Calculated density of states near the Fermi level and change in volume per atom of point defects in crystals that contain iridium

A table of 10 point defects in crystals that contain iridium is given below, with the density of states near the Fermi level and change in volume per atom of each. These quantities were computed with PBEsol, and VASP 6.6.1 was used for the calculations.

```json
[
  {"crystal": "Lu2AgIrBi2", "crystal structure": "R3m", "defect": "Pd-doped, cell of 24 atoms", "DOS within 0.4 eV of the Fermi level (states/eV per atom)": 0.18, "change in volume (%)": -0.92},
  {"crystal": "AlIr2Si2", "crystal structure": "P-3m1", "defect": "8.33% Cu", "DOS within 0.4 eV of the Fermi level (states/eV per atom)": 0.18, "change in volume (%)": 0.27},
  {"crystal": "PdPt2IrSi4", "crystal structure": "Pm", "defect": "25% Ge", "DOS within 0.4 eV of the Fermi level (states/eV per atom)": 0.24, "change in volume (%)": 2.27},
  {"crystal": "Al2CuIr", "crystal structure": "P4/mmm", "defect": "6.25% Zn", "DOS within 0.4 eV of the Fermi level (states/eV per atom)": 0.27, "change in volume (%)": -0.04},
  {"crystal": "Ni2PtIrSi4", "crystal structure": "Pm", "defect": "12.5% Ge", "DOS within 0.4 eV of the Fermi level (states/eV per atom)": 0.31, "change in volume (%)": 1.20},
  {"crystal": "IrWO4", "crystal structure": "P-42_1m", "defect": "12.5% Nb", "DOS within 0.4 eV of the Fermi level (states/eV per atom)": 0.43, "change in volume (%)": 0.29},
  {"crystal": "IrO2", "crystal structure": "Pa-3", "defect": "6.25% P", "DOS within 0.4 eV of the Fermi level (states/eV per atom)": 0.58, "change in volume (%)": 3.73},
  {"crystal": "LaIr2", "crystal structure": "cubic Laves", "defect": "Hf-doped, cell of 24 atoms", "DOS within 0.4 eV of the Fermi level (states/eV per atom)": 0.73, "change in volume (%)": -1.31},
  {"crystal": "TaCo2Ir", "crystal structure": "P4/mmm", "defect": "25% Ti", "DOS within 0.4 eV of the Fermi level (states/eV per atom)": 0.92, "change in volume (%)": -1.19},
  {"crystal": "Hf2Ir", "crystal structure": "I4/mcm", "defect": "12.5% Ag", "DOS within 0.4 eV of the Fermi level (states/eV per atom)": 1.04, "change in volume (%)": 0.12}
]
```

If the density of states near the Fermi level and the change in volume per atom of the crystals are compared, no clear pattern is found.